The table lists 9 crystals that contain lead with their longitudinal speed of sound, elastic constant C11 and Debye temperature, calculated with MACE-MPA-0 in MACE 0.3.16.

| crystal | structure | longitudinal speed of sound (km/s) | C11 (GPa) | elastic Debye temperature (K) |
|---|---|---|---|---|
| SrHf2PbO6 | P4/mmm | 5.76 | 325 | 440 |
| SiPbO3 | cubic perovskite | 5.24 | 168 | 425 |
| Sr2NbPbO6 | P4/mmm | 5.47 | 177 | 387 |
| FeRuPb2O6 | Fm-3m | 5.24 | 241 | 362 |
| Sr2SnPbO6 | Fm-3m | 5.20 | 251 | 329 |
| Ni3PbC | Pm-3m | 4.43 | 232 | 287 |
| GePb6C5 | P31m | 3.52 | 111 | 230 |
| BeAg2PbSe4 | I-4 | 3.27 | 58 | 160 |
| RbPb2AsBr2 | P-6m2 | 2.58 | 34 | 139 |

A tendency is seen for the Debye temperature to be higher in crystals whose longitudinal speed of sound is higher. Sr2NbPbO6 and SiPbO3 run against this. Sr2NbPbO6 has the higher longitudinal speed of sound (5.47 km/s against 5.24 km/s), but its Debye temperature, 387 K, is lower than the 425 K of SiPbO3. The longitudinal speed of sound ranges from 2.58 km/s for RbPb2AsBr2 to 5.76 km/s for SrHf2PbO6. Averaged over the 5 crystals that contain oxygen, the longitudinal speed of sound is 5.38 km/s. Over the remaining crystals it is 3.45 km/s.